Below we give the density and mean nearest-neighbour distance for 16 crystals that contain cobalt, as calculated with PBEsol in GPAW.

```
crystal,structure,density (g/cm³),mean nearest-neighbour distance (Å)
CoCuAu4Sn2,I4mm,14.007,2.734
LaCoPb2,Cmcm,10.384,2.726
CoSn,CsCl type,9.875,2.687
NbCoAgRh,Pmmm,10.643,2.668
Al5Co,P4/mmm,3.679,2.622
CoNiW2,Pmmm,15.673,2.618
Al2CoOs,P4/mmm,10.012,2.537
CoNiTe4,P-3m1,8.050,2.536
TiCo3,Cu3Au type,8.299,2.514
Al6Co2NiCuPt2,Pmm2,8.607,2.505
Co2NiRh,Pmm2,10.126,2.486
AlCo,NiAs type,5.951,2.469
CoGe2,Cmce,8.039,2.444
Nb2CoNiSi2,R-3m,6.609,2.386
CoNiSi4,I4_1/amd,5.004,2.307
BaY2CoO5,Immm,6.319,2.195
```

- The mean nearest-neighbour distance ranges from 2.195 Å for BaY2CoO5 to 2.734 Å for CoCuAu4Sn2.
- The mean nearest-neighbour distance and the density follow a common trend: where the mean nearest-neighbour distance is larger, the density is usually higher too.
- Al5Co and Co2NiRh illustrate a departure: the mean nearest-neighbour distance is 2.622 Å for Al5Co and 2.486 Å for Co2NiRh, but the density of Al5Co (3.679 g/cm³) is lower than that of Co2NiRh (10.126 g/cm³).
- Another exception involves CoNiW2 and LaCoPb2. Here LaCoPb2 shows the larger mean nearest-neighbour distance, 2.726 Å against 2.618 Å, and nevertheless a lower density, 10.384 g/cm³ against 15.673 g/cm³ for CoNiW2.
- With almost equal mean nearest-neighbour distance, 2.622 Å for Al5Co and 2.618 Å for CoNiW2, the two crystals still differ clearly in density: 3.679 g/cm³ against 15.673 g/cm³.

These calculations do not show whether all of these crystals can be made, and some of them exist only on paper.